### Computed net spin moment per atom and density across crystals that contain manganese

Using VASP 6.6.1 and HSE06, we calculated the net spin moment per atom and density of 7 crystals that contain manganese, and the table that follows lists them for each crystal.

```
crystal	net moment per atom (μB)	density (g/cm³)
MnS (wurtzite)	2.50	3.14
MnSe (zinc blende)	2.50	4.20
Mn5HgSe2S4 (P3m1)	2.08	4.30
Mn2AlCo (F-43m)	2.02	6.15
Mn3BeSe4 (P-43m)	1.88	4.28
MnCdTe2 (P-4m2)	1.25	5.15
MnBe3Se4 (P-43m)	0.62	4.31
```

Compare Mn5HgSe2S4 and MnBe3Se4: their density is almost the same (4.30 g/cm³ and 4.31 g/cm³), but their net spin moment per atom clearly differs, 2.08 μB against 0.62 μB. If you plot the net spin moment per atom against the density, most points follow a falling trend, so a higher density usually means a smaller net spin moment per atom. Contrary to this tendency, Mn2AlCo has a higher density than MnBe3Se4 (6.15 g/cm³ against 4.31 g/cm³), while its net spin moment per atom is larger (2.02 μB against 0.62 μB).